Computed mean nearest-neighbour distance and elastic constant C12 of selected crystals that contain yttrium

The table lists the mean nearest-neighbour distance and elastic constant C12 of 9 crystals that contain yttrium, calculated with SevenNet-0 in SevenNet.

```
crystal             mean nearest-neighbour distance (Å)  C12 (GPa)
YGa4N5 (R-3m)                                    2.1879     179.59
LuYO3 (P3m1)                                     2.2492     152.45
YInO3 (R32)                                      2.2058     125.82
YZnGaO4 (R3m)                                    2.0103     112.67
YScAlInO6 (R3)                                   2.0223     102.71
YHF (half-Heusler)                               2.3853      74.07
CaYSbS (P4/mmm)                                  2.9897      53.16
Y2CuS4 (I4/mmm)                                  2.4506      50.01
YAs (rock salt)                                  2.9221      36.79
```

Among the entries, the largest mean nearest-neighbour distance belongs to CaYSbS, at 2.9897 Å, and the smallest to YZnGaO4, at 2.0103 Å. In most cases, the elastic constant C12 is lower where the mean nearest-neighbour distance is larger. Comparing LuYO3 with YScAlInO6 gives a counterexample. The mean nearest-neighbour distance of LuYO3 (2.2492 Å) exceeds that of YScAlInO6 (2.0223 Å), while the elastic constant C12 of LuYO3 (152.45 GPa) is higher than that of YScAlInO6 (102.71 GPa).